## Maximum atomic spin moment and gap between filled and empty levels of point defects in crystals that contain hafnium

We use VASP with HSE06 to calculate the maximum atomic spin moment and gap between filled and empty levels of 7 point defects in crystals that contain hafnium. The table shows the results. The calculations use crystal structures that we relax beforehand with r2SCAN.

| crystal | crystal structure | defect | max. spin moment of an atom (μB) | gap between filled and empty levels (eV) |
|---|---|---|---|---|
| HfSiO4 | I4_1/amd | Br-doped, cell of 36 atoms | 0.25 | 2.4 |
| HfO2 | Pca2_1 | H-doped, cell of 24 atoms | 0.19 | 1.1 |
| HfSn3S8 | R-3m | Sb-doped, cell of 48 atoms | 0.24 | 0.6 |
| HfNb3O6 | R-3 | Lu-doped, cell of 40 atoms | 0.21 | 0.4 |
| HfSi2SnO8 | I-4m2 | 25% In | 0.12 | 0.0 |
| ZrHfO4 | Pban | In-doped, cell of 24 atoms | 0.07 | 0.0 |
| ZrHfGe2O8 | P422 | Y-doped, cell of 48 atoms | 0.05 | 0.0 |

The gap between filled and empty levels and the maximum atomic spin moment mostly rise together: a larger gap between filled and empty levels usually comes with a larger maximum atomic spin moment. Compared with Sb-doped HfSn3S8, H-doped HfO2 goes against the trend. It has a larger gap between filled and empty levels, 1.1 eV instead of 0.6 eV, and still its maximum atomic spin moment of 0.19 μB is smaller than the 0.24 μB of Sb-doped HfSn3S8.